Computed band gaps of crystals that contain sulfur

For 9 crystals that contain sulfur, the band gaps given below were calculated with LDA (VWN) using FLEUR. The structures used here had first been relaxed with PBE+D3(BJ). The formula alone fixes the mean atomic mass, so this column is not a calculated result.

| crystal | band gap (eV) | mean atomic mass (u) |
|---|---|---|
| SnSeS (Cc) | 0.93 | 77 |
| WTeS (R3m) | 0.48 | 114 |
| Sb2TeSeS (R3m) | 0.42 | 96 |
| HfSeS (P2/m) | 0.24 | 97 |
| Hf2Se3S (P3m1) | 0.18 | 104 |
| NbW3S8 (P-6m2) | 0.00 | 75 |
| NbSeS (P-6m2) | 0.00 | 68 |
| WS3 (P4/nmm) | 0.00 | 70 |
| Nb3MoSeS7 (P3m1) | 0.00 | 57 |

Averaged over the 3 crystals that contain niobium, the band gap is 0.00 eV. For the remaining crystals the mean is 0.38 eV. The band gap and the mean atomic mass tend to rise together: a larger band gap usually means a higher mean atomic mass. SnSeS and Hf2Se3S go against this tendency: SnSeS has the larger band gap (0.93 eV against 0.18 eV), yet its mean atomic mass, 77 u, is lower than that of Hf2Se3S, 104 u. Band gaps calculated with LDA (VWN) are usually smaller than measured ones.